**Crystals of space group R-3m: calculated band gaps**

The following table gives calculated values for the band gaps of 9 crystals of space group R-3m. The calculations were carried out in VASP with DD-r2SCANH. Before these calculations were made, the structures were relaxed with HSE06. Only the mean atomic mass is not a calculated quantity here, as it follows from the formula.

```
crystal	mean atomic mass (u)	band gap (eV)
Sn2SeS3	68.8	1.945
LaCuO2	58.6	4.595
AlAgS2	49.7	2.953
CaZnO2	34.4	4.950
NaGaO2	31.2	3.590
AlCuO2	30.6	3.818
LiGaO2	27.2	5.695
KN3	20.3	7.770
LiN3	12.2	6.970
```

There is a general tendency for the mean atomic mass to be lower where the band gap is larger. The trend does not hold for LaCuO2 and NaGaO2. Although the band gap of LaCuO2 is larger (4.595 eV compared with 3.590 eV), its mean atomic mass of 58.6 u is higher than the 31.2 u of NaGaO2. A further exception concerns CaZnO2 and AlCuO2: CaZnO2 has the larger band gap (4.950 eV against 3.818 eV), yet its mean atomic mass is higher than that of AlCuO2 (34.4 u against 30.6 u). Among these crystals, the band gap is largest for KN3 and smallest for Sn2SeS3, with values of 7.770 eV and 1.945 eV respectively.